The table below contains 11 sheets that contain mercury. For each of them it gives the mean nearest-neighbour distance, band gap and ionisation energy, which were calculated with PBEsol using GPAW 26.7.0.

```
crystal,mean nearest-neighbour distance (Å),band gap (eV),ionisation energy (eV)
HgGeCl6,2.3565,2.481,7.46
HgBr2,2.6431,2.201,6.95
HgGeBr6,2.5329,1.461,6.78
HgI2,2.8154,1.951,6.15
TaHgSeS2,2.3350,1.600,6.06
NbHgSeS2,2.3331,1.347,5.99
HgPSeS2,2.1620,1.675,5.93
HgSbSe2S,2.4584,0.783,5.82
HgPSe2S,2.2068,1.458,5.80
HgBiSe2S,2.4343,0.690,5.22
HgBiSeS2,2.4258,0.730,5.05
```

The highest ionisation energy in the table belongs to HgGeCl6, at 7.46 eV. The lowest belongs to HgBiSeS2, at 5.05 eV. The ionisation energy and the band gap tend to go together in this table: a higher ionisation energy usually comes with a larger band gap. HgGeBr6 and HgPSeS2 go against this tendency. The ionisation energy of HgGeBr6 (6.78 eV) is higher than that of HgPSeS2 (5.93 eV), yet its band gap (1.461 eV) is smaller than the band gap of HgPSeS2 (1.675 eV). For the 7 crystals in the table that contain sulfur, the ionisation energy averages 5.70 eV, while the remaining crystals average 6.83 eV.